# Table of formation energy and mean nearest-neighbour distance for crystals of two elements

For 9 crystals of two elements, the table gives the formation energy and mean nearest-neighbour distance as calculated with TM in VASP 6.6.1.

| crystal | formation energy (eV/atom) | mean nearest-neighbour distance (Å) |
|---|---|---|
| AuSn4 (Ccce) | −0.16 | 2.8525 |
| Pd2W (I4/mmm) | 0.10 | 2.7037 |
| Cd7Pd3 (Im-3m) | −0.12 | 2.7414 |
| InN (zinc blende) | 0.02 | 2.1676 |
| ScAl2 (P6/mmm) | −0.46 | 2.7145 |
| IrRu (C2/m) | −0.03 | 2.6623 |
| Mg7Pd3 (Im-3m) | −0.29 | 2.7027 |
| NbTe4 (P4/mcc) | −0.41 | 2.8754 |
| BP (WC type) | 0.81 | 2.1563 |

- Crystals with a higher formation energy mostly have a smaller mean nearest-neighbour distance.
- One departure is seen for AuSn4, whose formation energy of −0.16 eV/atom is higher than the −0.46 eV/atom of ScAl2, while its mean nearest-neighbour distance of 2.8525 Å is larger than the 2.7145 Å of ScAl2.
- At the top of the range for mean nearest-neighbour distance stands NbTe4 with 2.8754 Å. At the bottom stands BP with 2.1563 Å.